The table below lists the volume per atom, lattice parameter c and density of 8 crystals of space group P4/nmm that contain silicon, calculated with LDA in CP2K. Note the mean atomic mass column: it comes straight from the formula rather than from the calculations.

```
crystal	volume per atom (Å³)	c (Å)	mean atomic mass (u)	density (g/cm³)
NaGaSi	19.977	7.124	40	3.35
NaAlSi	19.876	7.216	26	2.17
ZrSiS	16.209	7.960	50	5.17
ZrSiSe	17.638	8.284	66	6.22
TiSi	14.470	8.406	38	4.36
ZrCuSi2	14.830	8.912	53	5.90
ZrCuSiAs	15.418	9.464	64	6.94
CoNiSi4	12.343	10.627	38	5.16
```

At the top of the range for lattice parameter c is CoNiSi4, with 10.627 Å. At the bottom is NaGaSi, with 7.124 Å. On the whole, the lattice parameter c is smaller where the volume per atom is larger. The trend does not hold everywhere. Compare ZrCuSiAs and TiSi, with a volume per atom of 15.418 Å³ and 14.470 Å³ respectively. Although ZrCuSiAs has the larger volume per atom, its lattice parameter c of 9.464 Å is larger than the 8.406 Å found for TiSi.